Calculated formation energy, lattice parameter a and band gap of crystals of space group Fmm2 that contain arsenic

Below are the calculated formation energy, lattice parameter a and band gap of 9 crystals of space group Fmm2 that contain arsenic. All values were obtained with PBE in VASP 6.6.1.

```
crystal         formation energy (eV/atom)   a (Å)  band gap (eV)
Ca2Cd2SbAsI2                         -0.73  9.6297           1.11
Na3VAs2Cl2                           -0.71  8.4649           0.49
Al4Sb2AsP                            -0.33  8.3703           0.85
AlGa3Sb2As2                          -0.24  8.4600           0.00
Al2Ga2Sb3As                          -0.21  8.6317           0.27
Li2Au2Sn2Sb3As                       -0.21  9.3409           0.00
Al2In2Sb3As                          -0.18  8.8930           0.21
Li2In2Sn2Sb3As                       -0.13  8.8670           0.00
Cu3AsP2Cl2                           -0.10  6.6692           0.00
```

In most cases, a higher formation energy goes with a smaller band gap. Al2In2Sb3As and AlGa3Sb2As2 run against this tendency: Al2In2Sb3As has the higher formation energy (-0.18 eV/atom against -0.24 eV/atom), yet its band gap is larger (0.21 eV against 0.00 eV).